### Calculated formation energy and volume per atom for crystals that contain lead

Listed here are 9 crystals that contain lead together with their formation energy and volume per atom. The values come from TM calculations run in VASP.

```json
[
  {"crystal": "Pb2Bi2O7", "structure": "Fd-3m", "formation energy (eV/atom)": -1.156, "volume per atom (Å³)": 14.861},
  {"crystal": "Ge3PbTe4", "structure": "Pm-3m", "formation energy (eV/atom)": -0.077, "volume per atom (Å³)": 27.958},
  {"crystal": "Cd3PbTe4", "structure": "Pm-3m", "formation energy (eV/atom)": -0.276, "volume per atom (Å³)": 28.743},
  {"crystal": "SiSnPb2Sb4", "structure": "I-4", "formation energy (eV/atom)": 0.116, "volume per atom (Å³)": 26.996},
  {"crystal": "Zn3PbTe4", "structure": "Pm-3m", "formation energy (eV/atom)": -0.096, "volume per atom (Å³)": 25.453},
  {"crystal": "ZnPb3Te4", "structure": "P-43m", "formation energy (eV/atom)": -0.075, "volume per atom (Å³)": 41.485},
  {"crystal": "Pb4TeSe3", "structure": "Cmmm", "formation energy (eV/atom)": -0.506, "volume per atom (Å³)": 30.088},
  {"crystal": "Zn3PbTe4", "structure": "P-43m", "formation energy (eV/atom)": -0.182, "volume per atom (Å³)": 32.157},
  {"crystal": "Hg3PbTe4", "structure": "Pm-3m", "formation energy (eV/atom)": -0.085, "volume per atom (Å³)": 28.902}
]
```

The formation energy is highest for SiSnPb2Sb4 and lowest for Pb2Bi2O7, with values of 0.116 eV/atom and −1.156 eV/atom. Knowing the formation energy of a crystal here says little about its volume per atom. Replacing one element by the next in its group moves the formation energy up at some steps and down at others (Zn3PbTe4 (Pm-3m) −0.096 eV/atom, Cd3PbTe4 −0.276 eV/atom, Hg3PbTe4 −0.085 eV/atom).